# Calculated values of band gaps for crystals of two elements

We calculated the band gaps of 12 crystals of two elements with HSEsol in VASP 6.6.1. The table reports the results. The calculations start from structures relaxed with another method, PBEsol. The mean atomic mass in the table comes from the chemical formula, not from the calculations.

| crystal | structure | mean atomic mass (u) | band gap (eV) |
|---|---|---|---|
| RbBr | rock salt | 82.7 | 5.42 |
| SbO2 | rutile | 51.3 | 0.00 |
| InAs | P4/mmm | 94.9 | 0.00 |
| LiF | rock salt | 13.0 | 11.44 |
| AlAs | zinc blende | 51.0 | 2.05 |
| ZnTe | NiAs type | 96.5 | 0.00 |
| GeO2 | P3_121 | 34.9 | 5.26 |
| BaH2 | fluorite | 46.4 | 2.04 |
| SbO2 | I4_1/amd | 51.3 | 0.00 |
| FeSe | NiAs type | 67.4 | 0.00 |
| Sc2O3 | P-3m1 | 27.6 | 5.17 |
| Cr2O3 | R-3c | 30.4 | 4.27 |

The mean atomic mass and the band gap broadly run in opposite directions. RbBr and BaH2 form an exception. The mean atomic mass of RbBr (82.7 u) is higher than that of BaH2 (46.4 u). Even so, the band gap of RbBr (5.42 eV) is larger than that of BaH2 (2.04 eV).